### Films that contain silver: mean nearest-neighbour distance and work function

The mean nearest-neighbour distance and work function of 8 films that contain silver are shown below. They were computed with Quantum ESPRESSO 7.5 at the LDA level.

```
crystal,crystal structure,film,mean nearest-neighbour distance (Å),work function (eV)
YAg2(100),I4/mmm,5.4 Å,2.91,3.86
Ag3Hg(111),Cu3Au type,9.4 Å,2.86,4.98
Ag2PdSn(100),Pmmn,7.0 Å,2.74,4.90
Ag3Au(001),C2/m,4.9 Å,2.72,5.17
AgAu2Sn(11-20),P-6m2,6.2 Å,2.71,4.74
SrAlAg2Sb(100),I4mm,8.9 Å,2.69,3.76
ZnAg3(010),C2/m,7.1 Å,2.64,4.35
AgSe(010),C2/c,4.1 Å,2.55,5.45
```

Among these crystals, the mean nearest-neighbour distance is largest for YAg2(100) and smallest for AgSe(010). The values are 2.91 Å and 2.55 Å. In this table, the mean nearest-neighbour distance and the work function show no clear relation.